# Crystals of three elements compared by density, mean nearest-neighbour distance and formation energy

For 10 crystals of three elements, the density, mean nearest-neighbour distance and formation energy were calculated with PBEsol in VASP, and the results are collected below. Unlike the other columns, the mean atomic mass is not calculated but taken from the chemical formula.

| crystal | structure | density (g/cm³) | mean nearest-neighbour distance (Å) | formation energy (eV/atom) | mean atomic mass (u) |
|---|---|---|---|---|---|
| B8PN7 | P3m1 | 3.4 | 1.598 | -0.9646 | 13.47 |
| Sc5Al3N8 | R-3m | 4.3 | 2.144 | -1.7618 | 26.11 |
| ZnCd5O6 | P31m | 6.5 | 2.099 | -1.0962 | 60.29 |
| ZrSiGe2 | Pmm2 | 5.6 | 2.557 | 0.1561 | 66.14 |
| Al3GaAu2 | Pn-3m | 8.3 | 2.603 | -0.4041 | 90.77 |
| Co7W3Mo3 | R3m | 13.0 | 2.461 | -0.0749 | 96.30 |
| Cu3AuSn4 | P-6m2 | 9.3 | 2.604 | -0.1132 | 107.81 |
| Hf2SiSn | P2_1/m | 10.8 | 2.668 | -0.5950 | 125.94 |
| Ta3ZnGa | Cmmm | 14.0 | 2.529 | -0.1364 | 135.59 |
| CoPtW6 | P4/mmm | 18.9 | 2.728 | 0.1182 | 169.63 |

At 2.728 Å, the mean nearest-neighbour distance of CoPtW6 is the largest in the table. At the other end stands B8PN7, whose mean nearest-neighbour distance of 1.598 Å is the smallest. On the whole, the mean atomic mass is higher where the mean nearest-neighbour distance is larger, although the rule is not strict.

ZrSiGe2 and Co7W3Mo3 provide a counterexample. The mean nearest-neighbour distance of ZrSiGe2 is larger (2.557 Å against 2.461 Å), but the mean atomic mass of ZrSiGe2 is lower (66.14 u against 96.30 u). Al3GaAu2 and Ta3ZnGa likewise break the trend: Al3GaAu2 has the larger mean nearest-neighbour distance (2.603 Å against 2.529 Å), yet its mean atomic mass of 90.77 u is lower than the 135.59 u found for Ta3ZnGa. Although the mean nearest-neighbour distance of ZrSiGe2 (2.557 Å) is close to that of Ta3ZnGa (2.529 Å), their mean atomic masses differ clearly: 66.14 u against 135.59 u.